# Band gaps across crystals of space group P2_1/c

For 9 crystals of space group P2_1/c, we calculated the band gaps with PBE, using GPAW 26.7.0, and collect the results here. Structural relaxation was done separately, with PBEsol. Mean atomic mass is set by the formula alone and is not a calculated quantity.

\begin{tabular}{lrr}
\hline
crystal & mean atomic mass (u) & band gap (eV) \\
\hline
IrAs2 & 114.0 & 0.9 \\
InCuBr3 & 83.6 & 0.0 \\
RuOsP4 & 69.2 & 0.7 \\
GeSnO4 & 42.6 & 1.1 \\
NbNO & 41.0 & 1.6 \\
TiRuO4 & 35.5 & 0.0 \\
CsHSO4 & 32.9 & 5.8 \\
RbHSO4 & 26.1 & 5.7 \\
KHSO4 & 19.5 & 5.7 \\
\hline
\end{tabular}

Mean band gap: 5.7 eV for the 3 crystals that contain sulfur, 0.7 eV for the others. Crystals with a higher mean atomic mass tend to have a smaller band gap. Compare IrAs2 and TiRuO4: IrAs2 has the higher mean atomic mass, 114.0 u against 35.5 u, yet its band gap of 0.9 eV is larger than the 0.0 eV found for TiRuO4.